**Crystals of space group R-3m: band gaps**

For 8 crystals of space group R-3m we calculated the band gaps with revPBE, using GPAW. The results are collected in the table below. The crystal structures used in these calculations had previously been relaxed with r2SCAN. Mean atomic masses were computed from the chemical formulae and do not depend on the calculations.

| crystal | band gap (eV) | mean atomic mass (u) |
|---|---|---|
| Mo2N | 0.000 | 68.6 |
| TaCuN2 | 0.547 | 68.1 |
| Sr2N | 0.000 | 63.1 |
| MgCdS2 | 1.499 | 50.2 |
| KYS2 | 2.441 | 48.0 |
| Ca2N | 0.000 | 31.4 |
| AlCuO2 | 1.947 | 30.6 |
| CaCN2 | 3.895 | 20.0 |

The band gap broadly decreases as the mean atomic mass increases across the table. The comparison of TaCuN2 with Ca2N runs counter to this trend. Although TaCuN2 has the higher mean atomic mass of the two (68.1 u against 31.4 u), its band gap is larger (0.547 eV against 0.000 eV).